For 10 nitrogen-doped crystals, gap between filled and empty levels and maximum atomic spin moment were calculated with PBE in Quantum ESPRESSO and are tabulated below.

<table>
<tr><th>crystal</th><th>crystal structure</th><th>defect</th><th>gap between filled and empty levels (eV)</th><th>max. spin moment of an atom (μB)</th></tr>
<tr><td>GeSnO4</td><td>Cmmm</td><td>N-doped, cell of 24 atoms</td><td>0.72</td><td>0.6</td></tr>
<tr><td>GaIn3O6</td><td>R3</td><td>N-doped, cell of 40 atoms</td><td>0.65</td><td>0.6</td></tr>
<tr><td>PbTiO3</td><td>Cmm2</td><td>N-doped, +1% biaxial strain in the (110) plane, cell of 30 atoms</td><td>0.30</td><td>0.5</td></tr>
<tr><td>ZrHf3O8</td><td>Pmm2</td><td>N-doped, cell of 24 atoms</td><td>0.44</td><td>0.5</td></tr>
<tr><td>V2Cd2O7</td><td>C2/m</td><td>N-doped, cell of 33 atoms</td><td>0.25</td><td>0.4</td></tr>
<tr><td>MgZn3O4</td><td>I222</td><td>N-doped, −1.5% biaxial strain in the (100) plane, cell of 32 atoms</td><td>0.00</td><td>0.4</td></tr>
<tr><td>MgZn2CdO4</td><td>P3m1</td><td>N-doped, cell of 32 atoms</td><td>0.00</td><td>0.4</td></tr>
<tr><td>Mg2C2S3O3</td><td>C2</td><td>N-doped, cell of 30 atoms</td><td>0.34</td><td>0.2</td></tr>
<tr><td>MgSeO</td><td>R3</td><td>N-doped, cell of 24 atoms</td><td>0.00</td><td>0.2</td></tr>
<tr><td>Si</td><td>diamond</td><td>N-doped, cell of 32 atoms</td><td>0.00</td><td>0.1</td></tr>
</table>

Broadly, a crystal with a larger gap between filled and empty levels also has a larger maximum atomic spin moment. One case against the tendency is N-doped Mg2C2S3O3 versus N-doped MgZn3O4: gap between filled and empty levels 0.34 eV against 0.00 eV, but maximum atomic spin moment 0.2 μB against 0.4 μB, so the maximum atomic spin moment of N-doped Mg2C2S3O3 is smaller. For the 4 entries that contain magnesium, the mean gap between filled and empty levels comes to 0.09 eV, compared with 0.39 eV for the rest.